# Calculated elastic constant C33, elastic constant C11 and effective hole mass of crystals that contain zirconium

The elastic constant C33, elastic constant C11 and effective hole mass shown here for 7 crystals that contain zirconium were not measured but calculated, with PBE as implemented in VASP 6.6.1.

| crystal | C33 (GPa) | C11 (GPa) | hole mass (mₑ) |
|---|---|---|---|
| ZrHfTiSiO8 (I-4m2) | 410.8 | 347.0 | 4.5 |
| Zr2SiSnO8 (I-4m2) | 389.5 | 294.9 | 3.5 |
| Zr2GeSnO8 (I-42m) | 267.0 | 355.2 | 2.2 |
| Zr3Si3N8 (R3) | 360.2 | 200.8 | 2.0 |
| ZrSnPb2O6 (P4/mmm) | 270.3 | 256.5 | 1.7 |
| ZrHfGeO6 (P3m1) | 264.5 | 319.9 | 1.0 |
| Zr3PtS8 (R-3m) | 65.3 | 81.2 | 0.7 |

- Crystals with a larger effective hole mass generally also had a higher elastic constant C33.
- An exception to this tendency was Zr2GeSnO8: its effective hole mass was larger than that of Zr3Si3N8 (2.2 mₑ against 2.0 mₑ), yet its elastic constant C33 was lower (267.0 GPa against 360.2 GPa).
- For the rest of the table the mean effective hole mass was 1.4 mₑ, whereas for the 3 crystals that contain silicon it was 3.3 mₑ.

The calculations gave no indication of whether every crystal considered could be synthesized. Some were known only as hypothetical structures.